Calculations with PBEsol in Quantum ESPRESSO 7.5 give the volume per atom, density and net spin moment per atom of the 7 crystals that contain lanthanum shown in the table.

| crystal | structure | volume per atom (Å³) | density (g/cm³) | net moment per atom (μB) |
|---|---|---|---|---|
| LaMn2Si2 | I4/mmm | 16.501 | 6.14 | 0.7 |
| LaZnCo2Ni2 | Ama2 | 14.244 | 8.54 | 0.4 |
| La2HfCoO6 | P4/mmm | 12.421 | 8.17 | 0.0 |
| La2FeBiO6 | R-3 | 14.291 | 7.42 | 0.5 |
| BaLa2FeO6 | R-3 | 14.763 | 6.38 | 0.2 |
| Ba2LaIrO6 | R-3 | 15.476 | 7.53 | 0.2 |
| CsLaTaFeO6 | F-43m | 13.013 | 7.71 | 0.5 |

Of all entries, LaMn2Si2 has the largest volume per atom (16.501 Å³) and La2HfCoO6 the smallest (12.421 Å³). As a rule, though not without exception, a crystal with a larger volume per atom has a lower density. An exception: LaZnCo2Ni2 has a larger volume per atom than La2HfCoO6 (14.244 Å³ and 12.421 Å³), but the density of LaZnCo2Ni2, 8.54 g/cm³, is higher than that of La2HfCoO6, 8.17 g/cm³. LaZnCo2Ni2 is denser than La2HfCoO6 even though its atoms take up more room. The reason is the mean atomic mass, 73.26 u for LaZnCo2Ni2 and 61.12 u for La2HfCoO6. Since density is mass over volume per atom, the heavier atoms decide the comparison.